Point defects in crystals that contain chlorine, maximum gap near the Fermi level and substitution energy

I calculated the maximum gap near the Fermi level and substitution energy of 14 point defects in crystals that contain chlorine with PBEsol in the unnamed plane-wave code, and the table below lists the results.

```
crystal        crystal structure                                                             defect  max. gap near the Fermi level (eV)  substitution energy (eV)
Cs2AlAgCl6                 Fm-3m                                         Ge-doped, cell of 40 atoms                                 2.1                       2.9
Ag5PS4Cl2                   Amm2                                         Br-doped, cell of 36 atoms                                 0.5                       0.8
Li6BrClO2                 P4/mmm                                         Mg-doped, cell of 30 atoms                                 3.4                       2.4
PbClF                       Pmmn  Se-doped, −2% biaxial strain in the (100) plane, cell of 24 atoms                                 2.2                       5.4
Cs2TeCl6                   Fm-3m                                         Bi-doped, cell of 36 atoms                                 2.4                      -0.3
ZrTiP2Cl2                      –                                  Ga-doped, sheet, cell of 36 atoms                                 1.0                       2.2
Li5NCl2                     R-3m                                          O-doped, cell of 32 atoms                                 2.2                      -2.1
Cs3Rb3IBr2Cl3               Cmm2                                         Se-doped, cell of 36 atoms                                 3.2                       2.9
AgCl                   rock salt                                         Au-doped, cell of 32 atoms                                 0.4                       1.1
Cs5RbCl6                   P-3m1                                          S-doped, cell of 36 atoms                                 3.7                       3.5
Sr2CrClO4                   Pbcm                                         Br-doped, cell of 32 atoms                                 2.2                       0.4
KClO3                     P2_1/m                                         Se-doped, cell of 40 atoms                                 4.5                      -1.1
Cu2WP2Cl2                      –                                  Ta-doped, sheet, cell of 28 atoms                                 0.5                      -1.0
K3I2Cl                     P-3m1                                          S-doped, cell of 24 atoms                                 3.4                       2.8
```

Of all entries, Se-doped PbClF comes out with the highest substitution energy (5.4 eV), while O-doped Li5NCl2 has the lowest (-2.1 eV). In this set the substitution energy does not follow the maximum gap near the Fermi level in any clear way. These are neutral defects. Any atoms added or removed are exchanged with the pure elements.